For 14 films that contain palladium, the work function, surface energy and density of states near the Fermi level were calculated with PBEsol in VASP 6.6.1. The results are listed in the table below.

\begin{tabular}{lrrrrr}
\hline
crystal & crystal structure & film & work function (eV) & surface energy (J/m²) & DOS within 0.2 eV of the Fermi level (states/eV per atom) \\
\hline
NiPdSiGe(010) & Pmc2\_1 & 17.7 Å & 4.331 & 1.853 & 0.405 \\
BaZnPdSb2(110) & P4/nmm & 7.1 Å & 3.853 & 0.711 & 0.497 \\
NiPdBi2(11-20) & P-3m1 & 4.2 Å & 3.875 & 0.681 & 0.525 \\
LiPd2Bi(110) & P4/mmm & 7.2 Å & 4.312 & 0.726 & 0.546 \\
PdSe(10-10) & NiAs type & 9.9 Å & 5.227 & 0.599 & 0.561 \\
PdBi(10-10) & NiAs type & 3.7 Å & 4.702 & 0.707 & 0.714 \\
InPd3(100) & I4/mmm & 6.1 Å & 4.774 & 1.629 & 0.755 \\
ScZnPd(100) & Cmcm & 4.3 Å & 4.061 & 1.570 & 0.780 \\
Fe2PdPt(100) & I4/mmm & 5.7 Å & 4.910 & 2.325 & 0.891 \\
FeNi4Pd2(100) & C2/m & 4.2 Å & 4.823 & 2.200 & 1.592 \\
NiPd3(001) & C2/c & 4.4 Å & 5.262 & 1.710 & 1.642 \\
NiPd(10-10) & R-3m & 3.8 Å & 4.982 & 2.067 & 1.765 \\
PdPt4(100) & C2/m & 12.0 Å & 5.620 & 2.162 & 1.799 \\
PdRh(110) & P4/mmm & 9.6 Å & 5.202 & 2.306 & 1.821 \\
\hline
\end{tabular}

In most of the table, where the density of states near the Fermi level is higher, the surface energy is higher as well. Compare PdBi(10-10) (density of states near the Fermi level 0.714 states/eV per atom, surface energy 0.707 J/m²) with NiPdSiGe(010) (density of states near the Fermi level 0.405 states/eV per atom, surface energy 1.853 J/m²). The density of states near the Fermi level is higher for PdBi(10-10), but the surface energy is lower, contrary to the tendency. In the same way, the surface energy of PdSe(10-10) (0.599 J/m²) is lower than that of BaZnPdSb2(110) (0.711 J/m²), even though PdSe(10-10) has the higher density of states near the Fermi level of the two (0.561 states/eV per atom and 0.497 states/eV per atom respectively). The 3 crystals that contain bismuth have a mean surface energy of 0.705 J/m². For the others the mean is 1.739 J/m². No crystal in the table exceeds the surface energy of Fe2PdPt(100), which is 2.325 J/m², and none falls below that of PdSe(10-10), which is 0.599 J/m².